Band gap and mean nearest-neighbour distance of crystals that contain lanthanum, as calculated

Each row is one of 8 crystals that contain lanthanum, and the columns give the band gap and mean nearest-neighbour distance. The numbers are calculated, using optB88-vdW as implemented in SIESTA.

```
crystal	structure	band gap (eV)	mean nearest-neighbour distance (Å)
La2GaPt2As	Imm2	0.00	2.75
La2O3	P-3m1	3.84	2.45
La2TlCdAg4	P4/mmm	0.00	3.11
KLaTi2O6	Pmm2	1.88	2.10
LaGaO3	cubic perovskite	3.25	2.12
LaCd	CsCl type	0.00	3.38
LiLaH2F2	R3m	2.55	2.09
LaSCl	P4/nmm	1.09	2.92
```

The mean nearest-neighbour distance and the band gap mostly pull in opposite directions here. Where the mean nearest-neighbour distance is larger, the band gap is usually smaller. Not every pair fits. For La2O3 the mean nearest-neighbour distance is 2.45 Å and for KLaTi2O6 it is 2.10 Å, so La2O3 is ahead there. Its band gap, however, is larger: 3.84 eV for La2O3, 1.88 eV for KLaTi2O6. If we split the table, the 3 crystals that contain oxygen average 2.99 eV in band gap, and the others average 0.73 eV.